Results for crystals of space group Pm-3m that contain oxygen: formation energy, lattice parameter a and band gap

We calculated formation energy, lattice parameter a and band gap for 6 crystals of space group Pm-3m that contain oxygen with LDA in Quantum ESPRESSO, and the results are collected in the table below. Mean atomic mass is listed for reference only. It comes from the formula, not from the calculations.

| crystal | formation energy (eV/atom) | a (Å) | mean atomic mass (u) | band gap (eV) |
|---|---|---|---|---|
| Ca4Se3O | -2.1514 | 5.6023 | 51.7 | 1.78 |
| BaCd3O4 | -1.4420 | 4.8983 | 67.3 | 0.00 |
| ZnCd3O4 | -1.2484 | 4.5661 | 58.3 | 0.00 |
| Ca4SeO3 | -2.6501 | 5.0814 | 35.9 | 2.49 |
| Ba3CdO4 | -2.2959 | 5.3044 | 73.5 | 0.00 |
| Zn3CdO4 | -1.3926 | 4.3562 | 46.6 | 0.00 |

Sorting by formation energy mostly sorts by lattice parameter a in reverse: crystals with a higher formation energy generally show a smaller lattice parameter a. Ca4Se3O goes against this: its formation energy is higher than that of Ca4SeO3 (-2.1514 eV/atom against -2.6501 eV/atom), yet its lattice parameter a is larger (5.6023 Å against 5.0814 Å). The largest lattice parameter a in the table belongs to Ca4Se3O, at 5.6023 Å, and the smallest to Zn3CdO4, at 4.3562 Å.